We calculated the band gap and ionisation energy of 9 sheets that contain sulfur with HSE06+D3(BJ), using VASP. The table collects the results. Before these calculations, the structures had been relaxed with PBE+D3(BJ).

| crystal | form | band gap (eV) | ionisation energy (eV) |
|---|---|---|---|
| GaS | single layer | 3.36 | 6.861 |
| Al2SeS | single layer | 2.87 | 6.609 |
| SnS2 | turned 180°, S over a deeper S | 2.29 | 7.299 |
| InS | 2 layers | 2.27 | 6.570 |
| SnSeS | single layer | 1.65 | 6.678 |
| Bi2S3 | turned 180°, S over S | 1.56 | 6.688 |
| Sb4Se3S3 | 2 layers | 1.48 | 5.476 |
| Bi2Se2S | parallel, Se over Se | 1.22 | 6.096 |
| BiSbS3 | 2 layers | 1.07 | 6.066 |

The ionisation energy ranges from 5.476 eV for Sb4Se3S3 up to 7.299 eV for SnS2. Crystals with a larger band gap mostly have a higher ionisation energy too. Al2SeS and Bi2S3 go against this. Al2SeS has the larger band gap, 2.87 eV to 1.56 eV, while its ionisation energy of 6.609 eV is lower than the 6.688 eV of Bi2S3. Mean ionisation energy: 6.215 eV for the 4 crystals that contain selenium, 6.697 eV for all others.